**Calculated volume per atom, shear modulus, density and Poisson's ratio of crystals that contain copper**

This table contains volume per atom, shear modulus, density and Poisson's ratio of 13 crystals that contain copper, computed at the PET-OMat-S level with UPET.

\begin{tabular}{lrrrr}
\hline
crystal & volume per atom (Å³) & shear modulus (GPa) & density (g/cm³) & Poisson's ratio \\
\hline
Al3Cu (Cu3Au type) & 15.039 & 27 & 4.0 & 0.3828 \\
TaCu3SeS3 (R3m) & 21.616 & 24 & 5.2 & 0.2401 \\
YCu (CsCl type) & 20.908 & 34 & 6.1 & 0.2925 \\
Mg3Cu3Bi4 (P-43m) & 27.553 & 2 & 6.6 & 0.4791 \\
CaCuBi (half-Heusler) & 25.102 & 27 & 6.9 & 0.2726 \\
AlNi2Cu2 (R-3m) & 11.860 & 57 & 7.6 & 0.3315 \\
FeCuSbAs (P3m1) & 16.890 & 28 & 7.8 & 0.3610 \\
CuSn (NiAs type) & 19.406 & 28 & 7.8 & 0.3162 \\
CuAgSn2 (P-3m1) & 21.757 & 17 & 7.8 & 0.3660 \\
Cu7Ge (Fm-3m) & 12.277 & 41 & 8.7 & 0.3507 \\
NiCuRu2 (R-3m) & 12.759 & 104 & 10.6 & 0.2953 \\
CuPd3 (Cu3Au type) & 14.505 & 48 & 11.0 & 0.3669 \\
NiCu2Pt (Cmmm) & 12.668 & 61 & 12.5 & 0.3479 \\
\hline
\end{tabular}

Of the listed crystals, NiCuRu2 has the highest shear modulus, at 104 GPa, and Mg3Cu3Bi4 the lowest, at 2 GPa. In general, the shear modulus is lower where the volume per atom is larger. An exception is seen for YCu and Al3Cu: YCu has the larger volume per atom of the two (20.908 Å³ against 15.039 Å³), yet its shear modulus is higher (34 GPa against 27 GPa). A further exception is given by NiCuRu2 and AlNi2Cu2: the volume per atom of NiCuRu2 is larger (12.759 Å³ against 11.860 Å³), yet its shear modulus is higher (104 GPa against 57 GPa).